Calculated electron affinity, band gap and ionisation energy across films that contain magnesium

This table gives the electron affinity, band gap and ionisation energy of 18 films that contain magnesium. Every value was computed with PBE+D3(BJ) using GPAW 26.7.0. Structures used here were relaxed beforehand with PBEsol.

| crystal | crystal structure | film | electron affinity (eV) | band gap (eV) | ionisation energy (eV) |
|---|---|---|---|---|---|
| Mg3H2I2Cl2(100) | – | 7 Å, I at the surface | 3.187 | 2.5 | 5.67 |
| MgSe(10-10) | wurtzite | 14.6 Å | 3.568 | 2.6 | 6.21 |
| MgTe(11-20) | wurtzite | 11.4 Å | 3.155 | 2.7 | 5.86 |
| MgZn2CdS4(11-20) | P3m1 | 5.9 Å | 3.536 | 2.6 | 6.13 |
| MgHg2SeS2(11-20) | P3m1 | 8.4 Å | 4.432 | 1.3 | 5.74 |
| MgCdTe2(11-20) | P3m1 | 9.1 Å | 3.530 | 2.1 | 5.64 |
| Mg2Si(110) | antifluorite | 11.2 Å | 3.739 | 0.2 | 3.90 |
| Mg10Zn3Sn2O15(100) | – | 13 Å, Sn at the surface | 4.224 | 0.9 | 5.15 |
| MgSiO3(100) | C2/m | 20.7 Å | 3.155 | 3.4 | 6.53 |
| Mg4ZnO5(100) | – | 13 Å, Mg at the surface | 4.048 | 0.2 | 4.27 |
| MgCdTeS(11-20) | P3m1 | 8.6 Å | 3.880 | 2.0 | 5.83 |
| MgSiN2(110) | I-42d | 9.8 Å | 2.646 | 2.7 | 5.31 |
| Mg2Sn(110) | antifluorite | 4.8 Å | 3.212 | 0.5 | 3.74 |
| MgZnSe2(11-20) | R3m | 8.2 Å | 3.667 | 2.3 | 5.99 |
| Mg3H2Cl2F2(100) | – | 7 Å, F at the surface | 2.031 | 4.7 | 6.75 |
| MgZn2Te3(11-20) | P3m1 | 8.7 Å | 3.329 | 2.1 | 5.39 |
| MgGeAs2(010) | Pna2_1 | 12.6 Å | 4.065 | 1.1 | 5.16 |
| MgZnHgTe3(11-20) | P3m1 | 9.0 Å | 3.785 | 1.5 | 5.31 |

Sorting by ionisation energy shows a tendency: the higher the ionisation energy, the larger the band gap, with some departures. For MgCdTeS(11-20) (ionisation energy 5.83 eV, band gap 2.0 eV) and MgSiN2(110) (ionisation energy 5.31 eV, band gap 2.7 eV), the tendency fails: the higher ionisation energy belongs to MgCdTeS(11-20), yet its band gap is smaller. MgHg2SeS2(11-20) is another exception: its ionisation energy is higher than that of MgZn2Te3(11-20) (5.74 eV vs. 5.39 eV), yet its band gap is smaller (1.3 eV vs. 2.1 eV).